Calculated band gaps of crystals that contain selenium

We look at the band gaps of 12 crystals that contain selenium. The numbers are calculated, not measured. The method is mBJ, and the program is VASP. The geometries come from an earlier relaxation with PBE. The mean atomic mass follows from the formula, not from the calculations.

```
crystal     structure  mean atomic mass (u)  band gap (eV)
KNbSe3            R3m                  73.8           0.35
PdSnSe          P2_13                 101.4           0.00
Mg2Zn2SeS3       Amm2                  44.3           3.59
Na2Bi2SeO3       Imm2                  73.9           2.25
Pb4SeS3          P2/c                 125.5           1.16
NaYSe2           R-3m                  67.5           2.64
MgCd3Se4         P3m1                  84.7           2.15
Mg2SeS           Ima2                  39.9           4.09
Zn4Se3S            Cm                  66.3           2.81
Cd2SeS          P-4m2                  84.0           2.14
SnPb3Se4         Cmmm                 132.0           0.50
Zn4CdSe5        I-4m2                  76.9           2.40
```

- A larger band gap usually means a lower mean atomic mass in this table. The link is a tendency, not an exact one.
- MgCd3Se4 and KNbSe3 do not fit the tendency. MgCd3Se4 has a larger band gap (2.15 eV, against 0.35 eV for KNbSe3). Its mean atomic mass is higher all the same (84.7 u, against 73.8 u).
- We see the same break with SnPb3Se4 and PdSnSe. For SnPb3Se4, the band gap is 0.50 eV. For PdSnSe, it is 0.00 eV. So SnPb3Se4 has the larger band gap of the two. Still, its mean atomic mass is higher: 132.0 u for SnPb3Se4 and 101.4 u for PdSnSe.
- Of all crystals in the table, Mg2SeS has the largest band gap, at 4.09 eV. The smallest band gap belongs to PdSnSe, at 0.00 eV.